Films with (001) faces that contain nitrogen, calculated surface energy and mean nearest-neighbour distance

We ran MACE-MPA-0+D3(BJ) calculations in MACE 0.3.16 for 9 films with (001) faces that contain nitrogen and report their surface energy and mean nearest-neighbour distance in the following table.

```
crystal        crystal structure    film  surface energy (J/m²)  mean nearest-neighbour distance (Å)
Sc3Al2N5(001)               Immm   7.6 Å                   3.16                                2.052
LiMgN(001)                  Pnma  12.5 Å                   2.26                                2.039
MgTiN2(001)                 Pnma   3.6 Å                   1.94                                1.906
AlN(001)               rock salt  10.1 Å                   1.93                                1.994
TaNO(001)                 P2_1/c   7.7 Å                   1.83                                1.959
SiGeN2O(001)                P2_1  14.4 Å                   1.64                                1.704
YN(001)                rock salt   9.7 Å                   1.51                                2.362
ScInN2(001)             I4_1/amd   4.5 Å                   1.40                                2.194
GeN2(001)                   Pa-3  11.7 Å                   1.31                                1.654
```

For these crystals, knowing the mean nearest-neighbour distance tells you little about the surface energy.